### Calculated effective hole mass, effective electron mass and mean nearest-neighbour distance for crystals of space group Imma

This section reports calculated effective hole mass, effective electron mass and mean nearest-neighbour distance for 6 crystals of space group Imma. All values come from PBEsol calculations carried out in GPAW.

```
crystal    hole mass (mₑ)  electron mass (mₑ)  mean nearest-neighbour distance (Å)
CsPbIBr2              0.1                 0.2                               3.2293
Tl2BrCl               0.3                 0.3                               3.1911
CaTa2SnO7             0.9                 0.8                               2.0603
YAlO3                 1.0                 0.8                               1.9579
LuAlO3                1.1                 0.6                               1.9504
ScAlO3                1.3                 1.7                               1.9186
```

Sorting the table by mean nearest-neighbour distance gives precisely the opposite sequence to sorting it by effective hole mass. At 3.2293 Å, the mean nearest-neighbour distance of CsPbIBr2 exceeds that of every other entry, and at 1.9186 Å, the mean nearest-neighbour distance of ScAlO3 is below all the rest.